Listed below are 14 point defects in crystals that contain selenium with their outward shift of the neighbours, maximum shift of a host atom and defect formation energy. All values were calculated with PBE, using VASP.

```
crystal      crystal structure                                                defect  mean outward shift of neighbours (Å)  max. shift of a host atom (Å)  defect formation energy (eV)
HgCdSe2                   P3m1                   Cd-on-Hg antisite, cell of 36 atoms                                 -0.02                           0.02                        -0.837
Sc2Te2Se                 P-6m2                   Se-on-Te antisite, cell of 35 atoms                                 -0.13                           0.48                        -0.464
Cd6TeSe2S3                P3m1      Se-on-S antisite (site 2 of 3), cell of 36 atoms                                  0.09                           0.09                        -0.021
Zr2As3Se                  P4mm                   As-on-Se antisite, cell of 24 atoms                                 -0.03                           0.03                         0.626
Ge2Sn4Te5Se               P3m1     Ge-on-Te antisite (site 1 of 5), cell of 36 atoms                                 -0.33                           0.34                         1.554
Hg2SeS                    P3m1   Hg vacancy (next to 1 S and 3 Se), cell of 35 atoms                                 -0.24                           0.27                         2.006
ZnCdSeS                   P3m1  Se vacancy (next to 3 Cd and 1 Zn), cell of 31 atoms                                 -0.29                           0.55                         2.016
Cs5AgSe3                 P-62m                          Se vacancy, cell of 26 atoms                                 -2.37                           2.39                         2.487
Cd5TeSe4                   R3m            Se vacancy (site 1 of 4), cell of 29 atoms                                 -0.27                           0.70                         2.698
BiSbSe3                      –                   Bi vacancy, sheet, cell of 19 atoms                                  0.05                           0.27                         2.893
Cs2Se5              P2_12_12_1            Cs vacancy (9-fold site), cell of 27 atoms                                  0.05                           0.34                         2.920
YHSe                     P-6m2                          Se vacancy, cell of 23 atoms                                 -0.04                           0.11                         4.005
Sr2SeS                  P4/nmm             S vacancy (site 1 of 2), cell of 31 atoms                                  0.01                           0.03                         4.691
MgZn2SeS2                 P3m1                          Mg vacancy, cell of 23 atoms                                 -0.05                           0.10                         5.220
```

Crystals with a larger outward shift of the neighbours mostly have a smaller maximum shift of a host atom. The Cs vacancy in Cs2Se5 goes against this. Its outward shift of the neighbours is larger than that of the Mg vacancy in MgZn2SeS2 (0.05 Å against -0.05 Å), yet its maximum shift of a host atom is larger (0.34 Å against 0.10 Å).